Net spin moments per atom in a set of crystals that contain niobium

Here are 8 crystals that contain niobium. The columns show net spin moments per atom. These are calculated values. The method is r2SCAN, and the program is the unnamed code. The structures came from an earlier relaxation. That relaxation used PBE. The mean atomic mass is known from the formula alone. The calculations do not produce it.

| crystal | structure | net moment per atom (μB) | mean atomic mass (u) |
|---|---|---|---|
| Nb3Co8 | C2/m | 0.72 | 68.20 |
| Nb3Co5Ni3 | Cm | 0.39 | 68.13 |
| Nb3Co3Ni5 | Cm | 0.20 | 68.09 |
| NbIr2RuO8 | Cmm2 | 0.09 | 58.87 |
| TiNbAl2Co4 | R-3m | 0.38 | 53.81 |
| HfNbV2O8 | P2 | 0.25 | 41.77 |
| NbFeO4 | I-4m2 | 0.00 | 35.46 |
| TiNbO4 | P-42_1m | 0.17 | 34.13 |

Nb3Co8 has the largest net spin moment per atom in the table, at 0.72 μB. NbFeO4 has the smallest, at 0.00 μB. The net spin moment per atom and the mean atomic mass tend to rise together. A larger net spin moment per atom usually comes with a higher mean atomic mass. Some crystals may not follow. Not every pair fits. TiNbAl2Co4 has the larger net spin moment per atom, 0.38 μB compared with 0.20 μB for Nb3Co3Ni5. Its mean atomic mass, 53.81 u, is lower than the 68.09 u of Nb3Co3Ni5. A further exception follows. For HfNbV2O8, the net spin moment per atom is 0.25 μB. For NbIr2RuO8, it is 0.09 μB. So HfNbV2O8 has the larger net spin moment per atom. But the mean atomic mass of HfNbV2O8 is lower, at 41.77 u against 58.87 u for NbIr2RuO8. Split the table into two groups. The 4 crystals that contain oxygen have a mean net spin moment per atom of 0.13 μB. The rest average 0.42 μB.